For 14 films that contain oxygen, the ionisation energy, electron affinity and minimum direct gap given below were calculated with LAK using VASP 6.6.1. Before these calculations, the structures were relaxed with r2SCAN.

| crystal | crystal structure | film | ionisation energy (eV) | electron affinity (eV) | minimum direct gap (eV) |
|---|---|---|---|---|---|
| MgBi2O6(100) | P4_2/mnm | 4.9 Å | 8.18 | 7.0 | 1.2 |
| TiGeO4(010) | Cmmm | 9.8 Å | 7.83 | 6.5 | 1.3 |
| SnO2(001) | Pbcn | 13.1 Å | 7.58 | 6.4 | 1.2 |
| HfSnO4(100) | Cmmm | 13.5 Å | 7.78 | 5.7 | 2.3 |
| Ta2O5(010) | Cmmm | 13.1 Å | 5.90 | 4.3 | 2.6 |
| Al4GeO8(001) | C2/m | 22.7 Å | 6.90 | 3.9 | 3.0 |
| Hf2N2O(001) | C2/c | 7.2 Å | 7.44 | 3.7 | 3.8 |
| MgHf2O5(010) | Cmcm | 10.3 Å | 7.50 | 3.7 | 3.8 |
| Ba2YNbO6(110) | Fm-3m | 12.0 Å | 5.46 | 2.8 | 2.7 |
| ZrO2(100) | P4_2/nmc | 10.8 Å | 6.17 | 2.1 | 4.1 |
| LuOF(0001) | R-3m | 12.4 Å | 6.86 | 2.0 | 5.2 |
| Li2GeO3(100) | Cmc2_1 | 14.5 Å | 6.57 | 1.9 | 4.6 |
| BaO2(001) | I4/mmm | 13.5 Å | 4.70 | 1.8 | 2.9 |
| KClO3(11-20) | R3m | 11.4 Å | 6.85 | 0.9 | 6.0 |

The minimum direct gap broadly runs against the electron affinity: crystals whose electron affinity is larger mostly have a smaller minimum direct gap. Although the electron affinity of ZrO2(100) is larger than that of BaO2(001) (2.1 eV against 1.8 eV), its minimum direct gap is larger (4.1 eV against 2.9 eV). The tendency likewise fails for Al4GeO8(001) and Ba2YNbO6(110), since Al4GeO8(001) combines the larger electron affinity, 3.9 eV against 2.8 eV, with a larger minimum direct gap, 3.0 eV against 2.7 eV.